# Change in volume per atom and density of states near the Fermi level for a set of point defects in crystals that contain niobium

The table lists the change in volume per atom and density of states near the Fermi level of 12 point defects in crystals that contain niobium, calculated with PBEsol in the unnamed code.

\begin{tabular}{lrrrr}
\hline
crystal & crystal structure & defect & change in volume (\%) & DOS within 0.4 eV of the Fermi level (states/eV per atom) \\
\hline
TaNb2Co3 & P4/mmm & V-doped, cell of 24 atoms & -1.508 & 1.19 \\
Nb3Si & Pm-3n & Al-doped, cell of 32 atoms & 0.618 & 1.08 \\
NbAl2Ni & I-4m2 & 11.1\% Ta & -0.035 & 0.80 \\
Ta6NbCu2Ru5 & Pm & Au-doped, cell of 28 atoms & 0.636 & 0.68 \\
Nb5Si3 & P6\_3/mcm & Sb-doped, cell of 32 atoms & 1.656 & 0.64 \\
NbMo3As4 & Pm & P-doped, −1\% biaxial strain in the (001) plane, cell of 32 atoms & -0.358 & 0.57 \\
NbWMo & P3m1 & Ti-doped, cell of 27 atoms & -0.524 & 0.54 \\
Ti3NbAl2N2 & P3m1 & Sn-doped, cell of 32 atoms & 1.892 & 0.43 \\
NbSi2 & P6\_422 & 11.1\% Cr & -1.927 & 0.35 \\
Ba2Nb5O9 & P4/mmm & La-doped, cell of 32 atoms & -0.673 & 0.26 \\
Hf5NbC6 & P-3m1 & Ta-doped, cell of 48 atoms & -0.033 & 0.21 \\
NbN & WC type & Ta-doped, cell of 36 atoms & -0.013 & 0.15 \\
\hline
\end{tabular}

Sn-doped Ti3NbAl2N2 shows the largest change in volume per atom, 1.892 %. At the other end, NbSi2 with 11.1% Cr has the smallest change in volume per atom, -1.927 %. For these crystals, knowing the change in volume per atom says little about the density of states near the Fermi level.